Calculated band gaps are given for 10 crystals that contain oxygen, using rSCAN as implemented in GPAW. Prior to these calculations, the geometries were relaxed using PBEsol. Unlike the other columns, the mean atomic mass comes from the formula alone.

| crystal | structure | band gap (eV) | mean atomic mass (u) |
|---|---|---|---|
| SiO2 | P4_12_12 | 6.26 | 20 |
| Li4SO | P4/mmm | 3.24 | 13 |
| Al2SnO5 | Pnma | 3.24 | 32 |
| SrTiO3 | I4/mcm | 2.38 | 37 |
| HfSi2GeO8 | I-4m2 | 2.08 | 36 |
| InGaZnO4 | R3m | 1.73 | 45 |
| LuNbO4 | P-4m2 | 1.66 | 55 |
| MgZnCd2O4 | Pm | 0.96 | 47 |
| NaCuO | P4/mmm | 0.82 | 34 |
| Zn2CdO3 | P3m1 | 0.46 | 49 |

- We find the smallest band gap for Zn2CdO3, 0.46 eV, and the largest for SiO2, 6.26 eV.
- A higher mean atomic mass mostly goes with a smaller band gap, though not in every case.
- An exception is InGaZnO4, whose mean atomic mass of 45 u exceeds that of NaCuO (34 u), yet whose band gap (1.73 eV) is larger than that of NaCuO (0.82 eV).
- The 3 crystals that contain zinc have a mean band gap of 1.05 eV, the others 2.81 eV.